# The density, formation energy and mean nearest-neighbour distance of crystals of space group P-3m1, as calculated

Below, the density, formation energy and mean nearest-neighbour distance are listed for 10 crystals of space group P-3m1. These values were obtained from calculations with PET-OMat-S in UPET. The column with the mean atomic mass is given by the formula alone and is not a calculated result.

\begin{tabular}{lrrrr}
\hline
crystal & density (g/cm³) & mean atomic mass (u) & formation energy (eV/atom) & mean nearest-neighbour distance (Å) \\
\hline
WMo2 & 13.066 & 125.2 & -0.0077 & 2.7419 \\
Zr2CN & 6.861 & 52.1 & -1.2548 & 2.3221 \\
Ga3Pt2 & 11.678 & 119.9 & -0.5886 & 2.5583 \\
TaRu9W2 & 13.905 & 121.5 & -0.0792 & 2.7137 \\
NiAuSn2 & 10.156 & 123.3 & -0.2331 & 2.6529 \\
Al3Fe2Ni & 5.912 & 41.9 & -0.4602 & 2.4648 \\
NiRu2Si6 & 5.403 & 47.7 & -0.3249 & 2.4116 \\
ScAlN2 & 4.155 & 25.0 & -1.5406 & 2.1409 \\
CrAuSe2 & 8.432 & 101.7 & -0.1554 & 2.6661 \\
MnCuTe2 & 7.097 & 93.4 & -0.0905 & 2.8029 \\
\hline
\end{tabular}

Where the formation energy is higher, the mean nearest-neighbour distance is mostly larger too. An exception is seen with NiRu2Si6 and Ga3Pt2: NiRu2Si6 has the higher formation energy (-0.3249 eV/atom against -0.5886 eV/atom), yet its mean nearest-neighbour distance (2.4116 Å) is smaller than that of Ga3Pt2 (2.5583 Å). The formation energy is highest for WMo2 (-0.0077 eV/atom) and lowest for ScAlN2 (-1.5406 eV/atom).